### Computed ionisation energy, energy above the bulk and electron affinity for a set of sheets that contain selenium

For 15 sheets that contain selenium, the table reports the ionisation energy, energy above the bulk and electron affinity. All entries come from rev-vdW-DF2 calculations that we run in Quantum ESPRESSO 7.5.

| crystal | form | ionisation energy (eV) | energy above the bulk (J/m²) | electron affinity (eV) |
|---|---|---|---|---|
| B2SeC | 2 layers | 4.2 | 0.43 | 3.74 |
| SnSe | 4 layers | 4.6 | 0.45 | 3.85 |
| Ge4TeSe3 | single layer | 4.6 | 0.43 | 3.59 |
| PtSe2 | 2 layers | 5.1 | 0.43 | 4.83 |
| Sb2Se3 | 2 layers | 5.2 | 0.44 | 4.47 |
| As2Se3 | 2 layers | 5.4 | 0.41 | 4.68 |
| Ga2Se5 | 2 layers | 5.5 | 0.30 | 4.24 |
| Ge2Bi2Se5 | 2 layers | 5.5 | 0.31 | 5.04 |
| InSe | 3 layers | 5.6 | 0.42 | 4.37 |
| GaSe | 2 layers | 5.7 | 0.25 | 4.31 |
| ZrTi2Sn2Se10 | 2 layers | 5.7 | 0.32 | 5.68 |
| ZrHf4Se10 | 2 layers | 5.8 | 0.33 | 5.31 |
| ZrHfSe3S | 3 layers | 5.8 | 0.33 | 5.42 |
| Sc2Ge2Se5 | single layer | 6.1 | 0.28 | 5.09 |
| PtSeS | single layer | 6.1 | 0.38 | 4.67 |

A higher ionisation energy mostly goes with a lower energy above the bulk in this set. PtSeS and Ga2Se5 illustrate a departure: the ionisation energy is 6.1 eV for PtSeS and 5.5 eV for Ga2Se5, but the energy above the bulk of PtSeS (0.38 J/m²) is higher than that of Ga2Se5 (0.30 J/m²).